**Computed maximum atomic spin moments of crystals of space group I4/m**

This table gives the maximum atomic spin moments of 12 crystals of space group I4/m. The values are results of calculations with PBE in VASP 6.6.1. The column for mean atomic mass is taken from the formula alone, not from the calculations.

```
crystal    mean atomic mass (u)  max. spin moment of an atom (μB)
CaMnS3                       38                              2.97
Ca2CoReO6                    42                              2.31
Na4IrO4                      39                              1.63
Na4RhO4                      29                              1.58
Sr2NiMoO6                    43                              1.57
Sr2NiTeO6                    46                              1.57
Sr2ZrRuO6                    46                              1.41
Sr2HfRuO6                    55                              1.40
Sr2TiRuO6                    42                              1.39
V5Co4As4                     61                              0.93
Nb5Mn4P4                     62                              0.00
V5Ni4Si4                     46                              0.00
```

A single element changes in the series Sr2TiRuO6 1.39 μB, Sr2ZrRuO6 1.41 μB, Sr2HfRuO6 1.40 μB, each time to the one below it. The maximum atomic spin moment rises at some steps and falls at others. The mean atomic mass and the maximum atomic spin moment tend to move in opposite directions. Where the mean atomic mass is higher, the maximum atomic spin moment is mostly smaller. Not every pair follows this. Sr2NiTeO6 has a mean atomic mass of 46 u, and Sr2TiRuO6 one of 42 u. The maximum atomic spin moment of Sr2NiTeO6 is larger, however, at 1.57 μB compared with 1.39 μB.